### Calculated mean nearest-neighbour distance, Young's modulus and lattice parameter b of crystals of space group Cmm2 that contain sulfur

The table below lists the mean nearest-neighbour distance, Young's modulus and lattice parameter b of 6 crystals of space group Cmm2 that contain sulfur, as calculated with PET-OMAD-S in UPET 0.3.1.

| crystal | mean nearest-neighbour distance (Å) | Young's modulus (GPa) | b (Å) |
|---|---|---|---|
| Li3NbTe2S2 | 2.425 | 11.5 | 9.42 |
| NbAg3Te2S2 | 2.481 | 33.3 | 9.05 |
| Na2Cd3Se2S2 | 2.619 | 34.6 | 8.85 |
| NbAu3Se2S2 | 2.427 | 48.3 | 8.57 |
| Zn3CdTe2S2 | 2.451 | 60.3 | 8.29 |
| TiVW2S8 | 2.324 | 119.7 | 8.16 |

The smallest lattice parameter b was calculated for TiVW2S8, 8.16 Å, whereas Li3NbTe2S2 reaches the largest lattice parameter b in the set, 9.42 Å. No crystal is out of place: the order by Young's modulus and the order by lattice parameter b are exact opposites. For the subset of 3 crystals that contain niobium, the average lattice parameter b amounts to 9.01 Å, whereas the other crystals average 8.43 Å.